This table covers electron affinity, surface energy, ionisation energy and band gap for 7 films with (11-20) faces. The numbers come from calculations. They were run in the unnamed code with r2SCAN.

```
crystal	crystal structure	film	electron affinity (eV)	surface energy (J/m²)	ionisation energy (eV)	band gap (eV)
AmRbO2F2(11-20)	R-3m	8.5 Å	3.239	0.381	3.913	0.7
Ga4InP5(11-20)	R3m	5.9 Å	4.854	0.877	5.607	0.8
In4AsP3(11-20)	R3m	6.3 Å	4.469	0.717	5.347	0.9
AlInSbAs(11-20)	P3m1	13.0 Å	4.030	0.532	5.141	1.1
Mg2ZnCdO4(11-20)	P3m1	8.3 Å	3.795	1.148	5.700	1.9
Ga2In2AsN3(11-20)	R3m	3.5 Å	3.692	0.691	5.647	2.0
Zn3HgS4(11-20)	P3m1	5.8 Å	3.845	0.426	6.323	2.5
```

Among these crystals, Zn3HgS4(11-20) has the highest ionisation energy. AmRbO2F2(11-20) has the lowest one. The band gap tends to follow the ionisation energy. Crystals whose ionisation energy is higher mostly have a band gap that is larger.

An exception is Ga4InP5(11-20) compared with AlInSbAs(11-20). Its ionisation energy is higher: 5.607 eV versus 5.141 eV. Its band gap is smaller: 0.8 eV versus 1.1 eV. Ga4InP5(11-20) and Mg2ZnCdO4(11-20) have nearly the same ionisation energy: 5.607 eV and 5.700 eV. Their band gap differs clearly: 0.8 eV and 1.9 eV.